**Data set: crystals that contain cobalt and their net spin moments per atom**

The net spin moments per atom of 8 crystals that contain cobalt are given below. These values come from calculations with PBEsol in FLEUR MaX-R8.1. One column is not a calculated result. The mean atomic mass follows from the formula of each crystal.

| crystal | net moment per atom (μB) | mean atomic mass (u) |
|---|---|---|
| CoAgW4 (R-3m) | 0.07 | 150.36 |
| CoPdSi2 (Pmmn) | 0.09 | 55.38 |
| CoNi2Sn2S2 (C2/m) | 0.14 | 68.27 |
| Fe2CoNiB4 (Pm) | 0.14 | 34.07 |
| CoRuSn2 (P6/mmm) | 0.17 | 99.36 |
| Li6CoCl8 (Fm-3m) | 0.20 | 25.61 |
| Co4NiRh (P3m1) | 1.29 | 66.22 |
| MnCoBi (Pnma) | 1.46 | 107.62 |

We look for a trend between the mean atomic mass and the net spin moment per atom. This table shows none. For MnCoBi the net spin moment per atom is 1.46 μB, the largest value in the table. For CoAgW4 it is 0.07 μB, the smallest value.